### Comparing crystals of space group R-3 by lattice parameter a and band gap

Here the calculated lattice parameter a and band gap are shown for 8 crystals of space group R-3. The values come from PW91 calculations carried out in GPAW. The mean atomic mass is taken from the formula of each crystal and does not come from the calculations.

```
crystal   a (Å)  band gap (eV)  mean atomic mass (u)
Y2AlGaO6  5.409            4.6                  37.1
KTaO3     5.483            4.5                  53.6
LiNbO3    5.231            4.0                  29.6
InTlF6    5.522            2.8                  54.1
CaPdF6    5.414            2.1                  32.6
GaInO3    5.305            1.5                  46.5
CaPdCl6   6.336            1.1                  44.9
CaPdBr6   6.681            0.7                  78.2
```

The two ends of the lattice parameter a column are CaPdBr6, whose value of 6.681 Å is the largest, and LiNbO3, whose value of 5.231 Å is the smallest. As a general tendency, the mean atomic mass and the lattice parameter a rise together: crystals whose mean atomic mass is higher usually have a larger lattice parameter a. This does not hold for KTaO3 and CaPdCl6. Although KTaO3 has the higher mean atomic mass of the two (53.6 u against 44.9 u), its lattice parameter a is smaller, at 5.483 Å against 6.336 Å. A steady rise in the lattice parameter a is seen in the series CaPdF6 5.414 Å, CaPdCl6 6.336 Å, CaPdBr6 6.681 Å, where one element is replaced by the next one down its group.